Below are 15 point defects in crystals that contain carbon. For each one, the table shows the density of states near the Fermi level and distance to the site's neighbours that come out of our PBEsol calculations in VASP.

| crystal | crystal structure | defect | DOS within 0.4 eV of the Fermi level (states/eV per atom) | mean distance to neighbours (Å) |
|---|---|---|---|---|
| NbSiC2 | R3m | 25% Al | 0.357 | 2.0308 |
| YNiC2 | Amm2 | Pt-doped, cell of 32 atoms | 0.309 | 2.0563 |
| Ti4CN | Cmmm | Mo-doped, cell of 24 atoms | 0.540 | 2.0833 |
| TaNb2C3 | P-3m1 | V-doped, cell of 24 atoms | 0.364 | 2.1744 |
| Ti2CO | R-3m | 7.14% Hf | 0.387 | 2.1920 |
| TiNb2CN2 | Imm2 | 25% Hf | 0.375 | 2.2036 |
| Ti3NbC4 | Pmmm | 12.5% B | 0.225 | 2.2101 |
| Ti2Ta3C5 | C2/m | 16.7% Nb | 0.300 | 2.2116 |
| Hf2SnC | P6_3/mmc | 25% N | 0.357 | 2.2508 |
| ZrTa5C6 | P-3m1 | N-doped, cell of 48 atoms | 0.296 | 2.2748 |
| Nb6C5 | C2/m | 20% O | 0.450 | 2.2822 |
| Ti4WC5 | R-3m | 6.67% P | 0.284 | 2.3157 |
| TiTaCN | R3m | 25% P | 0.326 | 2.3714 |
| ZnSnSeC | I2_12_12_1 | 25% As | 0.236 | 2.5529 |
| Ti4Al2CN | P-3m1 | 12.5% Ga | 0.422 | 2.9145 |

Of all these crystals, NbSiC2 with 25% Al shows the smallest distance to the site's neighbours at 2.0308 Å, while Ti4Al2CN with 12.5% Ga reaches 2.9145 Å, the largest distance to the site's neighbours here. If we plot density of states near the Fermi level against distance to the site's neighbours for these crystals, we get no clear pattern.